The table lists density of states near the Fermi level, substitution energy and change in volume per atom for 10 point defects in crystals that contain aluminium. All values were calculated with r2SCAN in the unnamed plane-wave code.

```
crystal   crystal structure                      defect  DOS within 0.4 eV of the Fermi level (states/eV per atom)  substitution energy (eV)  change in volume (%)
AlPt3            Cu3Au type  Pd-doped, cell of 32 atoms                                                       0.60                       0.1                  −0.1
MnAl2Si            P6_3/mmc  Zn-doped, cell of 32 atoms                                                       0.48                       0.6                   0.0
Al3Ni2                P-3m1  Fe-doped, cell of 45 atoms                                                       0.32                       1.7                   0.1
LuAl7Au3               R-3c  Li-doped, cell of 44 atoms                                                       0.18                       2.1                  −0.2
Zr5Al2C3               R-3m  Hf-doped, cell of 30 atoms                                                       0.30                       0.0                  −0.3
ZrAl3                I4/mmm  Hf-doped, cell of 32 atoms                                                       0.25                       0.4                  −0.3
AlFe3                 Fm-3m  Hg-doped, cell of 32 atoms                                                       0.75                       2.2                   2.1
TiAlCo2             Heusler  Si-doped, cell of 32 atoms                                                       0.33                      −0.5                  −0.5
TiAlCu2             Heusler  Nb-doped, cell of 32 atoms                                                       0.44                       0.9                   0.5
Al4Ni3Rh             P4/mmm  Cu-doped, cell of 32 atoms                                                       0.44                       0.8                   0.5
```

Hg-doped AlFe3 has the highest substitution energy in the table, at 2.2 eV. Si-doped TiAlCo2 has the lowest, at −0.5 eV. Sorting by the change in volume per atom roughly sorts the crystals by the substitution energy as well, in the same direction. The tendency does not hold for Cu-doped Al4Ni3Rh and Li-doped LuAl7Au3. Cu-doped Al4Ni3Rh has a larger change in volume per atom (0.5 % vs. −0.2 %). Its substitution energy is nonetheless lower (0.8 eV vs. 2.1 eV). The defects are neutral. Their energies are for atoms exchanged with the pure elements.